**Results on Debye temperature, density of states near the Fermi level and shear modulus for crystals of the Cu3Au type**

This report covers 12 crystals of the Cu3Au type. Their Debye temperature, density of states near the Fermi level and shear modulus were obtained from LDA calculations carried out in GPAW and are given in the following table.

| crystal | elastic Debye temperature (K) | DOS within 0.2 eV of the Fermi level (states/eV per atom) | shear modulus (GPa) |
|---|---|---|---|
| VRh3 | 561.6 | 0.6 | 183.34 |
| TiRh3 | 515.5 | 0.9 | 150.70 |
| Ni3Ru | 500.5 | 1.7 | 117.29 |
| FeNi3 | 539.6 | 0.8 | 116.73 |
| Ni3Sn | 445.1 | 0.7 | 95.72 |
| NiW3 | 314.9 | 0.7 | 92.58 |
| Pd3Pb | 275.1 | 0.3 | 58.61 |
| Al3Rh | 428.1 | 0.3 | 51.93 |
| LiAu3 | 210.5 | 0.3 | 38.95 |
| Ag3Au | 224.3 | 0.3 | 37.98 |
| Cd3Ni | 244.9 | 0.4 | 34.59 |
| InAg3 | 217.5 | 0.3 | 29.56 |

Of the crystals in the table, VRh3 has the highest Debye temperature, at 561.6 K, and LiAu3 the lowest, at 210.5 K. On the whole, shear modulus and Debye temperature move in the same direction across the table, although individual crystals depart from this. The comparison of LiAu3 with Cd3Ni runs against this tendency. Although the shear modulus of LiAu3 is higher, at 38.95 GPa compared with 34.59 GPa, its Debye temperature of 210.5 K is lower than the 244.9 K of Cd3Ni. Taking separately the 3 crystals that contain rhodium, one obtains a mean Debye temperature of 501.7 K. The other crystals give a mean of 330.3 K.